**Results for yttrium-doped crystals: distance to the site's neighbours and change in volume per atom**

Entries: 14 yttrium-doped crystals. Columns: distance to the site's neighbours and change in volume per atom, as calculated with PET-OMAD-S in UPET.

| crystal | crystal structure | defect | mean distance to neighbours (Å) | change in volume (%) |
|---|---|---|---|---|
| BaTi2As2O | P4/mmm | Y-doped, cell of 24 atoms | 3.720 | -4.133 |
| BaTiO3 | R3m | Y-doped, cell of 35 atoms | 2.744 | -2.316 |
| SrIn2 | P6_3/mmc | Y-doped, cell of 24 atoms | 3.523 | -2.077 |
| SrCu2O3 | Pmmn | Y-doped, cell of 48 atoms | 2.423 | -1.394 |
| Cu2ZnSnSe4 | I-4 | Y-doped, cell of 32 atoms | 2.690 | 0.650 |
| HfPt3 | P6_3/mmc | Y-doped, cell of 32 atoms | 2.852 | 0.715 |
| Cu2ZnSnS4 | I-42m | Y-doped, cell of 32 atoms | 2.561 | 0.915 |
| Sc2O3 | R-3c | Y-doped, cell of 40 atoms | 2.238 | 1.389 |
| ZrO2 | P4_2/nmc | Y-doped, cell of 24 atoms | 2.279 | 1.432 |
| Pd | fcc | Y-doped, cell of 27 atoms | 2.783 | 1.992 |
| Mg2Zn5O7 | R3m | Y-doped, cell of 42 atoms | 2.127 | 2.417 |
| Ga2O3 | R-3c | Y-doped, cell of 40 atoms | 2.208 | 2.784 |
| MgO | rock salt | Y-doped, cell of 54 atoms | 2.207 | 2.823 |
| HfSiO4 | Cmmm | Y-doped, cell of 24 atoms | 2.177 | 2.927 |

- The distance to the site's neighbours spans 2.127 Å (Y-doped Mg2Zn5O7) to 3.720 Å (Y-doped BaTi2As2O).
- In most cases a larger distance to the site's neighbours comes with a smaller change in volume per atom.
- Not every pair follows this. For Y-doped Pd the distance to the site's neighbours is 2.783 Å, for Y-doped SrCu2O3 it is 2.423 Å, yet the change in volume per atom of Y-doped Pd, at 1.992 %, is larger than the -1.394 % of Y-doped SrCu2O3.
- Y-doped BaTiO3 and Y-doped HfPt3 give one more exception. Although the distance to the site's neighbours of Y-doped HfPt3 is larger (2.852 Å compared with 2.744 Å), the change in volume per atom of Y-doped HfPt3 is larger: 0.715 % compared with -2.316 % for Y-doped BaTiO3.
- Y-doped BaTiO3 and Y-doped Pd have nearly the same distance to the site's neighbours (2.744 Å and 2.783 Å), but their change in volume per atom differs clearly: -2.316 % against 1.992 %.